# Point defects in crystals that contain tin: calculated distance to the site's neighbours and change in volume per atom

This table lists 15 point defects in crystals that contain tin together with their distance to the site's neighbours and change in volume per atom, each computed with LDA as implemented in GPAW 26.7.0.

```json
[
  {"crystal": "Si5Ge6Sn", "crystal structure": "P3m1", "defect": "16.7% C", "mean distance to neighbours (Å)": 2.1656, "change in volume (%)": -8.8},
  {"crystal": "SnSe", "crystal structure": "I4/mmm", "defect": "25% Al, +0.75% biaxial strain in the (001) plane", "mean distance to neighbours (Å)": 2.7775, "change in volume (%)": -5.6},
  {"crystal": "NaSn5", "crystal structure": "P-42_1m", "defect": "10% Cd", "mean distance to neighbours (Å)": 2.8550, "change in volume (%)": -3.0},
  {"crystal": "IrSn2", "crystal structure": "fluorite", "defect": "12.5% Ge", "mean distance to neighbours (Å)": 2.6204, "change in volume (%)": -2.3},
  {"crystal": "HfSnS4", "crystal structure": "P3m1", "defect": "25% P", "mean distance to neighbours (Å)": 2.6609, "change in volume (%)": -2.0},
  {"crystal": "Li2AgSn", "crystal structure": "Heusler", "defect": "Cd-doped, cell of 32 atoms", "mean distance to neighbours (Å)": 2.7259, "change in volume (%)": -0.3},
  {"crystal": "Si3Sn2Pb3", "crystal structure": "P3m1", "defect": "8.33% P", "mean distance to neighbours (Å)": 2.6384, "change in volume (%)": 0.4},
  {"crystal": "Si4Ge5Sn", "crystal structure": "I-4", "defect": "Al-doped, cell of 30 atoms", "mean distance to neighbours (Å)": 2.4436, "change in volume (%)": 0.7},
  {"crystal": "CoSn2", "crystal structure": "I4/mcm", "defect": "25% Sb", "mean distance to neighbours (Å)": 3.0975, "change in volume (%)": 0.8},
  {"crystal": "Si7Sn", "crystal structure": "P-4m2", "defect": "7.14% Ga", "mean distance to neighbours (Å)": 2.3951, "change in volume (%)": 0.9},
  {"crystal": "Si5GeSnC5", "crystal structure": "P3m1", "defect": "20% B", "mean distance to neighbours (Å)": 2.1009, "change in volume (%)": 1.9},
  {"crystal": "Ag3Sn", "crystal structure": "P-6m2", "defect": "25% Bi", "mean distance to neighbours (Å)": 3.0454, "change in volume (%)": 2.6},
  {"crystal": "PtSnS4", "crystal structure": "P2/m", "defect": "25% As, −2.25% biaxial strain in the (001) plane", "mean distance to neighbours (Å)": 2.6762, "change in volume (%)": 2.6},
  {"crystal": "Si4SnC5", "crystal structure": "R3m", "defect": "As-doped, cell of 40 atoms", "mean distance to neighbours (Å)": 2.2552, "change in volume (%)": 3.5},
  {"crystal": "SnO2", "crystal structure": "rutile", "defect": "25% Ge", "mean distance to neighbours (Å)": 2.5291, "change in volume (%)": 33.9}
]
```

The data provide no clear evidence of a correlation between the distance to the site's neighbours and the change in volume per atom. Values of the distance to the site's neighbours range from 2.1009 Å for Si5GeSnC5 with 20% B to 3.0975 Å for CoSn2 with 25% Sb.